Calculated volume per atom, minimum direct gap, lattice parameter c and density for crystals of space group P6_3mc that contain carbon

For 6 crystals of space group P6_3mc that contain carbon we calculated the volume per atom, minimum direct gap, lattice parameter c and density with r2SCAN+D3(BJ), using VASP, and the results are collected in the table below.

| crystal | volume per atom (Å³) | minimum direct gap (eV) | c (Å) | density (g/cm³) |
|---|---|---|---|---|
| GeSiC2 | 11.1 | 4.07 | 10.318 | 4.67 |
| SiSnC2 | 13.0 | 2.68 | 10.936 | 5.44 |
| SiPbC2 | 14.1 | 0.88 | 11.333 | 7.62 |
| VBiC2 | 17.1 | 0.82 | 14.114 | 6.90 |
| NbBiC2 | 19.1 | 1.38 | 14.682 | 7.10 |
| TaBiC2 | 19.1 | 1.66 | 14.755 | 8.99 |

For the 3 crystals that contain silicon, the mean volume per atom comes to 12.7 Å³, and for the rest it comes to 18.4 Å³. The lattice parameter c tends to follow the volume per atom, being larger for most crystals whose volume per atom is larger.